## Volume per atom and density in a set of crystals of two elements

This entry holds the volume per atom and density of 15 crystals of two elements, as calculated with revPBE in VASP.

```
crystal,volume per atom (Å³),density (g/cm³)
TiO2 (P4_2/mnm),10.85,4.07
PbO2 (fluorite),13.48,9.82
NiSi2 (fluorite),13.65,4.66
Ta3Cu (I4/mmm),17.25,14.59
ZrS (rock salt),18.11,5.65
Ag2O (Pn-3m),19.25,6.66
TiTe (rock salt),23.03,6.33
SnS (Cmmm),24.39,5.13
CuI (zinc blende),29.27,5.40
HgTe (rock salt),29.90,9.11
InSb (rock salt),29.90,6.57
InHg (rock salt),30.70,8.53
InTe (rock salt),32.05,6.28
BaS (rock salt),34.59,4.07
Rb3Ba (I4/mmm),90.34,1.81
```

Density and volume per atom do not appear to be connected in any clear way here. Mean atomic mass in u divided by volume per atom in Å³, times 1.6605, gives the density in g/cm³. The density is highest for Ta3Cu, with 14.59 g/cm³, and lowest for Rb3Ba, with 1.81 g/cm³.